### Results for crystals that contain tellurium: formation energy and density

Runs in VASP with HSE06 gave the formation energy and density of the 8 crystals that contain tellurium listed in the table.

```json
[
  {"crystal": "ZnPb3Te4 (P-43m)", "formation energy (eV/atom)": -0.2870, "density (g/cm³)": 5.82},
  {"crystal": "Zn3PbTe4 (P-43m)", "formation energy (eV/atom)": -0.4296, "density (g/cm³)": 5.68},
  {"crystal": "AlCdAgTe3 (Cm)", "formation energy (eV/atom)": -0.5071, "density (g/cm³)": 5.39},
  {"crystal": "SrGeTeO6 (P312)", "formation energy (eV/atom)": -1.8998, "density (g/cm³)": 5.25},
  {"crystal": "BeCu2GeTeSe3 (P1)", "formation energy (eV/atom)": -0.4433, "density (g/cm³)": 5.49},
  {"crystal": "Ga2Cu2TeS3 (C2)", "formation energy (eV/atom)": -0.6087, "density (g/cm³)": 4.87},
  {"crystal": "ZnCd3TeSe2S (Amm2)", "formation energy (eV/atom)": -0.6691, "density (g/cm³)": 5.33},
  {"crystal": "ZnHg2PbTe4 (R3m)", "formation energy (eV/atom)": -0.3232, "density (g/cm³)": 6.75}
]
```

In most cases, a crystal with a higher density also showed a higher formation energy. Against this tendency, the formation energy of SrGeTeO6 (−1.8998 eV/atom) was lower than that of Ga2Cu2TeS3 (−0.6087 eV/atom), even though SrGeTeO6 had the higher density (5.25 g/cm³ against 4.87 g/cm³).

Mean density: 6.08 g/cm³ for the 3 crystals that contain lead, 5.27 g/cm³ for the others. ZnHg2PbTe4 came out with the highest density (6.75 g/cm³), while Ga2Cu2TeS3 had the lowest density (4.87 g/cm³).